This entry recorded the band gap and maximum zone-centre phonon frequency without LO shift of 13 crystals that contain gallium. All values were calculated at the PBEsol level with VASP.

\begin{tabular}{lrrr}
\hline
crystal & structure & band gap (eV) & max. phonon at Γ, no LO shift (cm⁻¹) \\
\hline
Ga4BiAs3 & P-43m & 0.000 & 240.72 \\
GaInBiAs & R3m & 0.000 & 231.01 \\
LiGa2Pt & Heusler & 0.000 & 350.27 \\
GaBAsP & P3m1 & 0.000 & 638.95 \\
Cr2Ga & I4/mmm & 0.000 & 367.57 \\
GaAgHg2Te4 & I-4 & 0.000 & 198.61 \\
TaGa & P4/mmm & 0.000 & 228.73 \\
GaInCu2S4 & I-4 & 0.435 & 338.26 \\
ScGa2InN4 & R-3m & 1.295 & 629.27 \\
GaPSe2S2 & C2 & 1.512 & 523.93 \\
AlGa2N3 & P-3m1 & 1.596 & 693.88 \\
Zn2AlGa3O8 & R-3m & 2.786 & 697.72 \\
ScGaO3 & R-3c & 3.129 & 650.14 \\
\hline
\end{tabular}

- The crystals with the larger band gap generally also had the higher maximum zone-centre phonon frequency without LO shift.
- Not every crystal followed this tendency. GaInCu2S4, with a band gap of 0.435 eV, had a larger band gap than GaBAsP (0.000 eV), yet its maximum zone-centre phonon frequency without LO shift of 338.26 cm⁻¹ was lower than the 638.95 cm⁻¹ of GaBAsP.
- The highest maximum zone-centre phonon frequency without LO shift was calculated for Zn2AlGa3O8, at 697.72 cm⁻¹, and the lowest maximum zone-centre phonon frequency without LO shift for GaAgHg2Te4, at 198.61 cm⁻¹.